We report calculated transverse speed of sound and heat capacity at 300 K for 7 crystals that contain tantalum. Calculations used r2SCAN in VASP.

```
crystal,transverse speed of sound (km/s),isobaric heat capacity at 300 K (J/(K·mol of atoms))
TaRh (P4/mmm),2.4,24.9
TaPt (Pmma),2.3,25.1
TaMo (Cmmm),2.4,24.2
TaPtSi (Pnma),2.3,23.4
TaW (Fd-3m),2.1,24.6
TaPt (P4/mmm),2.5,24.8
TaPd (P4/mmm),2.3,24.9
```

Among the listed crystals, heat capacity at 300 K is highest for TaPt (Pmma) (25.1 J/(K·mol of atoms)) and lowest for TaPtSi (23.4 J/(K·mol of atoms)). Transverse speed of sound and heat capacity at 300 K show no systematic correlation here.